### Crystals of four elements: calculated formation energy and effective electron mass

The values below are formation energy and effective electron mass of 10 crystals of four elements, computed with r2SCAN as implemented in GPAW 26.7.0. The column for mean atomic mass is derived from the formula alone.

```
crystal             mean atomic mass (u)  formation energy (eV/atom)  electron mass (mₑ)
MgCdHg2Se4 (Pmm2)                    107                       −0.69                 0.1
Ge7Te3Se3S (Cm)                       83                       −0.09                 0.2
Sr2ZrSnO6 (Fm-3m)                     48                       −3.03                 0.4
KTlAg6Se4 (Cm)                       101                       −0.36                 0.3
Al3GaCd2S8 (C2)                       45                       −1.10                 0.3
BaSr2Ti3O9 (P-3m1)                    40                       −3.41                 0.6
CsLiAu2Cl6 (I-4m2)                    75                       −1.03                 0.2
Ba2HfTiO6 (P4/mmm)                    60                       −3.49                 0.7
Ba2HfPbO6 (P4/mmm)                    76                       −2.77                 0.2
Zn3HgTe3Se (Cm)                      107                       −0.51                 0.1
```

Of all entries, Ge7Te3Se3S has the highest formation energy, −0.09 eV/atom, and Ba2HfTiO6 the lowest, −3.49 eV/atom. As a tendency, the formation energy grows with the mean atomic mass across these crystals. Compare MgCdHg2Se4 and Ge7Te3Se3S: the mean atomic mass is 107 u for MgCdHg2Se4 and 83 u for Ge7Te3Se3S, yet the formation energy of MgCdHg2Se4, −0.69 eV/atom, is lower than that of Ge7Te3Se3S, −0.09 eV/atom. In mean atomic mass, CsLiAu2Cl6 and Ba2HfPbO6 are close, at 75 u and 76 u, yet in formation energy they are well apart, at −1.03 eV/atom and −2.77 eV/atom.